Computed maximum atomic spin moment, ionisation energy and electron affinity for films that contain chromium

For 7 films that contain chromium, the maximum atomic spin moment, ionisation energy and electron affinity were calculated with PBEsol using the unnamed plane-wave code and are given below.

```
crystal,crystal structure,film,max. spin moment of an atom (μB),ionisation energy (eV),electron affinity (eV)
CrF3(10-10),R-3c,5.7 Å,2.210,6.267,5.756
TiCrO4(100),Pmn2_1,5.8 Å,2.022,5.483,5.278
TaCrO4(110),I4_1md,7.0 Å,2.297,6.020,5.268
NaCrS2(11-20),R-3m,7.1 Å,2.693,3.974,3.920
LuCrO3(100),Pnma,11.0 Å,2.275,4.005,3.589
CsCrCl3(010),C2/m,7.1 Å,3.312,3.653,3.372
CsCrS2(11-20),R-3m,7.3 Å,2.788,2.697,2.591
```

Crystals with a larger maximum atomic spin moment mostly have a smaller electron affinity. CrF3(10-10) and TiCrO4(100) run against this tendency. The maximum atomic spin moment is 2.210 μB for CrF3(10-10) and 2.022 μB for TiCrO4(100), but the electron affinity of CrF3(10-10), 5.756 eV, is larger than that of TiCrO4(100), 5.278 eV. With nearly equal maximum atomic spin moment, 2.297 μB for TaCrO4(110) and 2.275 μB for LuCrO3(100), the two crystals still differ clearly in electron affinity, 5.268 eV compared with 3.589 eV. Of the crystals in the table, 3 contain oxygen. Their mean maximum atomic spin moment is 2.198 μB, while the others average 2.751 μB. The largest maximum atomic spin moment belongs to CsCrCl3(010) (3.312 μB). The smallest belongs to TiCrO4(100) (2.022 μB).